This table gives calculated values of the density of states near the Fermi level and work function for 16 films with (100) faces. The calculations used PBEsol and were carried out in GPAW. The crystal structures used in these calculations had previously been relaxed with PBE.

| crystal | crystal structure | film | DOS within 0.2 eV of the Fermi level (states/eV per atom) | work function (eV) |
|---|---|---|---|---|
| Li3Be5In2As5(100) | – | 9 Å, In at the surface | 0.174 | 4.210 |
| Pd2SiGe(100) | Pmn2_1 | 6.9 Å | 0.348 | 4.640 |
| Cu6Pt(100) | C2/m | 4.3 Å | 0.395 | 4.767 |
| HfIrSi2(100) | Pmn2_1 | 8.1 Å | 0.438 | 4.566 |
| Ti3Si2C(100) | – | 10 Å, C at the surface | 0.448 | 2.954 |
| Al2Cd(100) | I4/mmm | 6.1 Å | 0.466 | 4.354 |
| WP(100) | Pnma | 8.6 Å | 0.561 | 5.022 |
| TiSi(100) | – | 10 Å, Si at the surface | 0.575 | 3.064 |
| CoAuSi2(100) | Pmn2_1 | 7.0 Å | 0.584 | 4.688 |
| In3BiSb2(100) | – | 7 Å, Sb at the surface | 0.589 | 4.169 |
| WP2(100) | Cmc2_1 | 9.6 Å | 0.610 | 4.853 |
| TiSi2(100) | Fddd | 4.8 Å | 0.617 | 3.934 |
| TaSi2(100) | I4/mmm | 9.8 Å | 0.635 | 4.679 |
| IrO2(100) | – | 9 Å, O at the surface | 0.754 | 6.342 |
| Nb3Mo4(100) | C2/m | 10.1 Å | 1.032 | 4.165 |
| WMoSi4(100) | C2/m | 3.9 Å | 1.128 | 4.501 |

Of all the entries, WMoSi4(100) shows the highest density of states near the Fermi level (1.128 states/eV per atom), while Li3Be5In2As5(100) shows the lowest density of states near the Fermi level (0.174 states/eV per atom). The density of states near the Fermi level does not follow the work function in any recognizable way across the crystals listed. Although the work function of HfIrSi2(100) (4.566 eV) is close to that of WMoSi4(100) (4.501 eV), the two crystals differ markedly in density of states near the Fermi level: 0.438 states/eV per atom against 1.128 states/eV per atom.